### Crystals that contain silver: effective electron mass and band gap

Calculated values of effective electron mass and band gap for 6 crystals that contain silver are collected in the table. The calculations used PBEsol in CP2K. The crystal structures were relaxed beforehand with another method, PBE. Unlike the other columns, the mean atomic mass comes from the formula, not from the calculations.

| crystal | structure | mean atomic mass (u) | electron mass (mₑ) | band gap (eV) |
|---|---|---|---|---|
| TaAg2SbO6 | R-3 | 61.44 | 0.288 | 1.4 |
| LiAg3Cl4 | C2/m | 59.04 | 0.297 | 1.3 |
| AgBiO2 | Pmc2_1 | 87.21 | 0.408 | 0.8 |
| LaHf2AgO6 | P4/mmm | 69.98 | 0.402 | 1.5 |
| LaTi2AgO6 | P4/mmm | 43.85 | 0.594 | 1.7 |
| Ag3SbS3 | R3c | 77.36 | 0.406 | 0.8 |

On the whole, the crystals with a larger band gap are those with a lower mean atomic mass, with some exceptions. Compare LaHf2AgO6 with LiAg3Cl4: LaHf2AgO6 has the larger band gap, 1.5 eV against 1.3 eV, and still its mean atomic mass (69.98 u) is higher than that of LiAg3Cl4 (59.04 u).